# Crystals of space group P-3m1: formation energy and mean nearest-neighbour distance

Calculations with r2SCAN in VASP gave the formation energy and mean nearest-neighbour distance of 10 crystals of space group P-3m1 shown in the table. The column for mean atomic mass is computed from the formula alone.

<table>
<tr><th>crystal</th><th>mean atomic mass (u)</th><th>formation energy (eV/atom)</th><th>mean nearest-neighbour distance (Å)</th></tr>
<tr><td>ReMo2O9</td><td>43.51</td><td>-1.92</td><td>1.88</td></tr>
<tr><td>NaAgCl2</td><td>50.44</td><td>-1.35</td><td>2.78</td></tr>
<tr><td>Ti2MoCN2</td><td>38.62</td><td>-1.24</td><td>2.12</td></tr>
<tr><td>Ti6C5N</td><td>30.11</td><td>-1.22</td><td>2.14</td></tr>
<tr><td>LiYCu2P2</td><td>47.48</td><td>-0.92</td><td>2.46</td></tr>
<tr><td>SrAg2Te2</td><td>111.71</td><td>-0.87</td><td>2.97</td></tr>
<tr><td>TiNbAlC</td><td>44.94</td><td>-0.74</td><td>2.33</td></tr>
<tr><td>Co2PtSi6</td><td>53.50</td><td>-0.43</td><td>2.29</td></tr>
<tr><td>Hf2AlW2C3</td><td>98.46</td><td>-0.41</td><td>2.27</td></tr>
<tr><td>La2YCd3</td><td>117.33</td><td>-0.38</td><td>3.29</td></tr>
</table>

Among the crystals listed, mean nearest-neighbour distance is largest for La2YCd3 and smallest for ReMo2O9, with 3.29 Å and 1.88 Å respectively. Mean nearest-neighbour distance and mean atomic mass tend to rise together across the table.

LiYCu2P2 and Hf2AlW2C3 do not follow this tendency. The mean nearest-neighbour distance of LiYCu2P2 is larger (2.46 Å vs. 2.27 Å), yet its mean atomic mass is lower than that of Hf2AlW2C3 (47.48 u vs. 98.46 u). A further exception is Ti6C5N, which has the larger mean nearest-neighbour distance (2.14 Å against 1.88 Å for ReMo2O9), yet its mean atomic mass is lower than that of ReMo2O9 (30.11 u against 43.51 u). Similar mean nearest-neighbour distance does not imply similar mean atomic mass: Co2PtSi6 has 2.29 Å and 53.50 u, Hf2AlW2C3 has 2.27 Å and 98.46 u.